## Computed maximum zone-centre phonon frequency without LO shift and mean nearest-neighbour distance for crystals that contain arsenic

Here we look at 10 crystals that contain arsenic. For each one, the maximum zone-centre phonon frequency without LO shift and mean nearest-neighbour distance were computed with PBE+D3, using VASP, and the results are collected in the table.

| crystal | structure | max. phonon at Γ, no LO shift (cm⁻¹) | mean nearest-neighbour distance (Å) |
|---|---|---|---|
| Al3SbAs2 | I-4m2 | 365 | 2.5175 |
| NaAs | P4/mmm | 226 | 2.9484 |
| InB3As4 | P-43m | 585 | 2.2089 |
| Al3InAs4 | P-43m | 358 | 2.4959 |
| CaLiGaAs2 | P3m1 | 372 | 2.5741 |
| AlInAsP | R3m | 372 | 2.4813 |
| GaAlAs2 | P-4m2 | 365 | 2.4675 |
| LiAsSe2 | C2/m | 267 | 2.5013 |
| In2AsP | P-4m2 | 290 | 2.5951 |
| Mg3As2 | P-3m1 | 289 | 2.6575 |

Scanning the mean nearest-neighbour distance column, you will find the largest value for NaAs, at 2.9484 Å, and the smallest for InB3As4, at 2.2089 Å. In this table, mean nearest-neighbour distance and maximum zone-centre phonon frequency without LO shift tend to pull against each other, with a larger mean nearest-neighbour distance in most cases pairing with a lower maximum zone-centre phonon frequency without LO shift. CaLiGaAs2 and Al3InAs4 run against this tendency. CaLiGaAs2 has the larger mean nearest-neighbour distance of the two (2.5741 Å and 2.4959 Å), while its maximum zone-centre phonon frequency without LO shift is higher (372 cm⁻¹ and 358 cm⁻¹).